## Point defects in crystals that contain silicon: change in volume per atom and distance to the site's neighbours

The table lists the change in volume per atom and distance to the site's neighbours of 9 point defects in crystals that contain silicon. All values were calculated with PET-MAD-S 1.6 in UPET.

| crystal | crystal structure | defect | change in volume (%) | mean distance to neighbours (Å) |
|---|---|---|---|---|
| NiSi2 | fluorite | 25% Cu | 4.220 | 2.400 |
| SiSn | R3m | 20% Bi | 2.802 | 2.871 |
| Si5Ge3 | Cm | 8.33% Bi | 2.214 | 2.647 |
| HfNi2Si2 | I4/mmm | 25% Ga, −1.6% biaxial strain in the (001) plane | 1.638 | 2.316 |
| WSiC2 | P3m1 | 8.33% Sc | 1.126 | 2.157 |
| ThSi2 | I4_1/amd | 25% La | 0.928 | 3.172 |
| AlIr2Si2 | P-3m1 | 16.7% Cu | 0.570 | 2.596 |
| Si5Ge | Cm | As-doped, cell of 36 atoms | 0.228 | 2.447 |
| ZrTiSi2 | P2_1/m | 12.5% Ta | -1.286 | 2.689 |

Of all entries, ThSi2 with 25% La has the largest distance to the site's neighbours: 3.172 Å. At the other end is WSiC2 with 8.33% Sc, with 2.157 Å. There is no clear link between the change in volume per atom and the distance to the site's neighbours in these data.